**Films that contain copper: density of states near the Fermi level and work function**

This covers 8 films that contain copper. The density of states near the Fermi level and work function in the table were all obtained from RPBE calculations in GPAW 26.7.0. For the geometries, I used structures that had already been relaxed with PBE, a different method.

\begin{tabular}{lrrrr}
\hline
crystal & crystal structure & film & DOS within 0.2 eV of the Fermi level (states/eV per atom) & work function (eV) \\
\hline
Al3CuPt(11-20) & P3m1 & 8.5 Å & 0.29 & 4.54 \\
ZnCu4(110) & I4/m & 4.1 Å & 0.33 & 4.03 \\
Cu2Pt(110) & Immm & 10.9 Å & 0.41 & 4.94 \\
GaCoCuAs(010) & Pmn2\_1 & 17.3 Å & 0.54 & 4.32 \\
CuO(101) & P4\_2/mmc & 7.7 Å & 0.70 & 4.79 \\
CuF2(001) & P2\_1/c & 11.7 Å & 0.73 & 7.10 \\
Co2Cu(100) & C2/m & 9.0 Å & 0.94 & 4.33 \\
Co5Cu2(001) & – & 12 Å, Cu at the surface & 1.02 & 3.94 \\
\hline
\end{tabular}

There's no clear trend linking the density of states near the Fermi level to the work function among these crystals. For the 3 crystals that contain cobalt, the mean density of states near the Fermi level is 0.83 states/eV per atom. For all the others it is 0.49 states/eV per atom. Compare GaCoCuAs(010) (work function 4.32 eV, density of states near the Fermi level 0.54 states/eV per atom) with Co2Cu(100) (work function 4.33 eV, density of states near the Fermi level 0.94 states/eV per atom): close in the first, clearly apart in the second. The density of states near the Fermi level ranges from 0.29 states/eV per atom for Al3CuPt(11-20) up to 1.02 states/eV per atom for Co5Cu2(001).